# Crystals of three elements: elastic constant C11, effective electron mass, transverse speed of sound and effective hole mass

Listed in this table are 9 crystals of three elements, together with their elastic constant C11, effective electron mass, transverse speed of sound and effective hole mass. All values were calculated with r2SCAN+D3(BJ) using GPAW 26.7.0.

```
crystal          structure  C11 (GPa)  electron mass (mₑ)  transverse speed of sound (km/s)  hole mass (mₑ)
CsPbCl3   cubic perovskite      62.03               0.273                               1.6            0.20
CsPbBr3   cubic perovskite      53.16               0.216                               1.4            0.16
GaBP2                P-4m2     245.70               0.256                               4.9            0.24
LiZnAs        half-Heusler     119.04               0.094                               3.2            0.17
KNaTe               P4/nmm      36.83               0.247                               1.9            0.79
AlGa2As3             I-4m2     149.31               0.089                               3.1            0.18
CsPbI3    cubic perovskite      43.04               0.171                               1.3            0.14
AlGa2Sb3             I-4m2     109.78               0.067                               2.6            0.15
LiZnP         half-Heusler     143.84               0.314                               4.0            0.25
```

As a rule, the transverse speed of sound and the elastic constant C11 rise together in this table, although individual crystals may depart from this. The tendency does not hold for KNaTe and CsPbBr3. With a transverse speed of sound of 1.9 km/s, KNaTe lies above CsPbBr3 at 1.4 km/s, yet the elastic constant C11 of KNaTe is lower, with 36.83 GPa against 53.16 GPa. At the upper end of the range in transverse speed of sound stands GaBP2, with 4.9 km/s. At the lower end stands CsPbI3, with 1.3 km/s. The 3 crystals that contain lead have a mean transverse speed of sound of 1.4 km/s, while the remaining crystals have a mean of 3.3 km/s.